In this exercise we work with 7 crystals that contain boron, whose density and phonon-limited resistivity at 300 K were computed at the r2SCAN level in the unnamed code.

| crystal | structure | density (g/cm³) | resistivity from phonons at 300 K (μΩ cm) |
|---|---|---|---|
| ZrB | rock salt | 5.72 | 11.05 |
| V3B2 | P4/mbm | 5.93 | 9.72 |
| NbVBC | P3m1 | 6.60 | 13.65 |
| Nb3B2 | P4/mbm | 7.86 | 8.93 |
| Mo3B2 | P4/mbm | 9.05 | 21.43 |
| HfB | Cmcm | 12.18 | 17.37 |
| Ta3B2 | P4/mbm | 14.91 | 9.20 |

At the top of the range stands Mo3B2, with a phonon-limited resistivity at 300 K of 21.43 μΩ cm. At the bottom stands Nb3B2, with 8.93 μΩ cm. Comparing density with phonon-limited resistivity at 300 K row by row, no consistent pattern appears.